We ran revPBE+D3(BJ) calculations in CP2K 2026.2 for 14 films with (11-20) faces, and the table shows the resulting minimum direct gap, electron affinity and ionisation energy. The geometries going into these calculations come from a prior relaxation with PBEsol.

```
crystal            crystal structure    film  minimum direct gap (eV)  electron affinity (eV)  ionisation energy (eV)
InGaZnO4(11-20)                  R3m   8.3 Å                      1.7                   4.443                    5.96
GaAlAs2(11-20)                   R3m  10.1 Å                      1.2                   4.274                    5.07
AlCuTe2(11-20)                  P3m1   8.5 Å                      1.1                   4.126                    5.06
AlGaSbP(11-20)                   R3m   8.2 Å                      1.3                   4.032                    5.01
AlGa2In2P5(11-20)                R3m   7.9 Å                      1.7                   3.950                    5.36
ZnSiN2(11-20)                   P3m1   6.1 Å                      1.4                   3.881                    5.26
GaIn3AsN3(11-20)                P3m1   3.6 Å                      1.5                   3.822                    5.29
Al5SbAs4(11-20)                  R3m   4.1 Å                      2.0                   3.732                    5.58
Li2SnN2(11-20)                 P-3m1   9.8 Å                      0.8                   3.402                    4.17
MgZnCd2S4(11-20)                P3m1   4.0 Å                      3.0                   3.366                    6.32
CdTe(11-20)                 wurtzite   6.9 Å                      2.1                   3.209                    5.36
NaBiS2(11-20)                   R-3m  12.0 Å                      1.7                   3.012                    4.67
MgO(11-20)                  wurtzite   8.3 Å                      3.0                   2.247                    5.26
LaLuCO(11-20)                    R3m   3.6 Å                      0.4                   1.701                    2.12
```

Looking at minimum direct gap and ionisation energy side by side, most crystals with a larger minimum direct gap also show a higher ionisation energy. One exception is MgO(11-20). Its minimum direct gap is larger than that of InGaZnO4(11-20) (3.0 eV against 1.7 eV), yet its ionisation energy is lower (5.26 eV against 5.96 eV).